### Computed density and Young's modulus for a set of crystals of space group Pm

For 16 crystals of space group Pm, the density and Young's modulus were determined by calculation. The method was MACE-MPA-0 and the code was MACE.

| crystal | density (g/cm³) | Young's modulus (GPa) |
|---|---|---|
| MgCu7O8 | 5.31 | 47 |
| PdPt3TeSe3 | 9.36 | 52 |
| Si5Ge5Pb2 | 5.13 | 69 |
| Zn3CuO4 | 5.46 | 83 |
| Hf3Ge3N8 | 7.15 | 100 |
| Al2Ni2Cu3Ag3 | 7.98 | 101 |
| PtIrSi | 15.95 | 121 |
| MnCoSb2As2 | 7.56 | 122 |
| NiPdIr2Ge4 | 11.25 | 150 |
| ZrHfCoP | 9.17 | 172 |
| Co4Ni4Si5Ge3 | 6.92 | 197 |
| FeCo2Ni3Pd2 | 9.40 | 227 |
| Ta4NbV3C4 | 10.93 | 250 |
| Zr3TaSi4 | 6.93 | 260 |
| VCo4W3P4 | 11.25 | 288 |
| VCrB7C | 4.21 | 494 |

For the crystals listed, knowledge of the density gives little indication of the Young's modulus. PtIrSi shows the highest density of the set (15.95 g/cm³). At the other end lies VCrB7C, with 4.21 g/cm³.